With PET-OMat-S in UPET, we calculate the defect formation energy and maximum shift of a host atom of 18 point defects in crystals that contain aluminium and list them below.

```
crystal,crystal structure,defect,defect formation energy (eV),max. shift of a host atom (Å)
CsAlBr4,Pnma,"Br interstitial, cell of 25 atoms",0.6,1.40
AlBN2,Cm,"B interstitial, cell of 33 atoms",2.5,1.31
Al4Ga2Sb5As,P3m1,"Sb vacancy (site 2 of 5), cell of 35 atoms",3.0,0.79
AlGaSbP,Pmm2,"Sb vacancy, cell of 31 atoms",1.9,0.68
AlIn2As3,I-4m2,"As vacancy (next to 2 Al and 2 In), cell of 29 atoms",2.6,0.56
AlIn4As5,Cm,"As vacancy (site 1 of 5), cell of 29 atoms",2.5,0.42
ScAl2N3,P3m1,"N-on-Al antisite (site 2 of 2), cell of 24 atoms",8.6,0.30
AlGa3As3P,Amm2,"Al vacancy, cell of 31 atoms",3.4,0.30
Al2GaN3,P3m1,"Al vacancy (site 2 of 2), +2% biaxial strain in the (0001) plane, cell of 23 atoms",8.7,0.26
AlGa3In2N6,P3m1,"Al-on-In antisite (site 2 of 2), cell of 36 atoms",-3.4,0.25
AlIn3N4,P3m1,"In-on-Al antisite, cell of 32 atoms",2.2,0.21
TiAl3,Cmmm,"Ti vacancy, cell of 35 atoms",1.8,0.19
Al3Ga2InN6,Cm,"N vacancy (site 2 of 6), cell of 35 atoms",3.7,0.08
AlGa5As6,Pm,"Li interstitial, cell of 25 atoms",-0.3,0.07
Ga3AlN4,P3m1,"Ga-on-Al antisite, cell of 32 atoms",1.9,0.06
AlInS3,P6_3/mmc,"Al vacancy, cell of 29 atoms",4.6,0.06
AlGaIn2As4,R3m,"As-on-In antisite (site 1 of 2), cell of 32 atoms",1.3,0.05
TiTaAl2,P4/mmm,"Ta vacancy, cell of 31 atoms",1.3,0.04
```

Of all entries, the Al vacancy in Al2GaN3 shows the highest defect formation energy (8.7 eV), while the Al-on-In antisite in AlGa3In2N6 shows the lowest defect formation energy (-3.4 eV). We see no clear link between the defect formation energy and the maximum shift of a host atom here. The defect energies assume neutral defects and atoms exchanged with the pure elements.